For 11 crystals of space group C222, the table gives the shear modulus, formation energy, density and volume per atom as calculated with MACE-MPA-0+D3(BJ) in MACE.

```
crystal	shear modulus (GPa)	formation energy (eV/atom)	density (g/cm³)	volume per atom (Å³)
AlGa5Sb6	25.8	-0.1091	5.33	28.73
Al6Sb4AsP	28.2	-0.1845	4.01	26.06
Al2InAs3	28.5	-0.3297	4.45	24.49
AlGa5As6	36.5	-0.3379	5.00	22.84
AlGaInP3	39.2	-0.3730	3.82	22.05
Zn3SeS2	34.1	-0.6349	5.03	18.66
Zr2HfSnO8	31.9	-3.1374	5.84	14.41
Zr2HfTiO8	39.5	-3.4862	5.38	13.80
Zr3GeO8	39.5	-3.0541	4.79	13.70
W2MoSi6	201.9	-0.4937	8.90	13.10
Zr2HfSiO8	48.4	-3.3250	5.55	12.89
```

A larger volume per atom is, for the most part, accompanied by a lower shear modulus. AlGa5As6 and Zr2HfSnO8 depart from this pattern. The volume per atom is larger for AlGa5As6 (22.84 Å³) than for Zr2HfSnO8 (14.41 Å³), yet the shear modulus of AlGa5As6, at 36.5 GPa, is higher than the 31.9 GPa found for Zr2HfSnO8. W2MoSi6 and Zr2HfSiO8 have nearly the same volume per atom, 13.10 Å³ and 12.89 Å³, but clearly different shear modulus: 201.9 GPa against 48.4 GPa. With 201.9 GPa, W2MoSi6 has the highest shear modulus of all, while the shear modulus of AlGa5Sb6, 25.8 GPa, is the lowest in the table.